Results for crystals that contain arsenic: band gaps

We calculated the band gaps of 6 crystals that contain arsenic with PBE+D3(BJ), using SIESTA. The values are collected below. Structures come from an earlier relaxation with r2SCAN. The mean atomic mass is not a calculated result. It follows from the formula.

\begin{tabular}{lrrr}
\hline
crystal & structure & band gap (eV) & mean atomic mass (u) \\
\hline
Al2AsP & R3m & 1.4 & 39.96 \\
GaAlAs2 & R3m & 1.0 & 61.64 \\
Ga6Sb2AsP3 & C2 & 0.5 & 69.14 \\
CaAgAs & P6\_3/mmc & 0.0 & 74.29 \\
In3AsP2 & P3m1 & 0.3 & 80.22 \\
In5Sb2AsP2 & Cm & 0.0 & 95.45 \\
\hline
\end{tabular}

The mean atomic mass mostly runs against the band gap. A crystal whose band gap is larger usually has a lower mean atomic mass. An exception appears with In3AsP2, whose band gap of 0.3 eV exceeds that of CaAgAs (0.0 eV). Its mean atomic mass, 80.22 u, is nevertheless higher than that of CaAgAs, 74.29 u.